# Formation energy and band gap of crystals that contain bismuth

We calculated the formation energy and band gap of 18 crystals that contain bismuth with optB88-vdW, using SIESTA. The results are shown in the table below.

```
crystal      structure  formation energy (eV/atom)  band gap (eV)
CaBi2             Cmcm                     −0.6158            0.0
Pd2Bi2TeSe        P2_1                     −0.2931            0.0
Ag3Bi       Cu3Au type                      0.0890            0.0
Ga2BiCl          P-6m2                     −0.4050            0.0
PdBiTe           P2_13                     −0.2680            0.0
PdBiSe           P2_13                     −0.3376            0.0
Ni3Sn2Bi2         C2/m                      0.0214            0.0
TaBi2SbCl2       P-6m2                     −0.2447            0.0
Ni2SnBi          P-3m1                      0.0554            0.0
CaCdBiF         P4/nmm                     −1.8033            0.3
GeBiSbSe4           Cm                     −0.3389            0.4
MnBi2Te4          R-3m                     −0.1751            0.7
CaMgBiF         P4/nmm                     −1.9824            0.8
ScBiTeSe2          R3m                     −1.0475            0.9
Na2LiBi3S6        C2/m                     −0.9849            1.5
BaSrNbBiO6         I-4                     −2.8329            2.4
LaAl2BiO6          R32                     −3.0364            2.6
LiBiCl4           C2/m                     −1.6491            2.7
```

- The formation energy spans a range from −3.0364 eV/atom for LaAl2BiO6 up to 0.0890 eV/atom for Ag3Bi. These are the lowest and highest values in the table.
- Comparing any two crystals in the table, the one with the larger band gap will usually have the lower formation energy. This is a general pattern rather than a rule without exceptions.
- We can see an exception when we compare MnBi2Te4 with CaBi2. MnBi2Te4 has the larger band gap (0.7 eV against 0.0 eV), and yet its formation energy of −0.1751 eV/atom is higher than the −0.6158 eV/atom of CaBi2.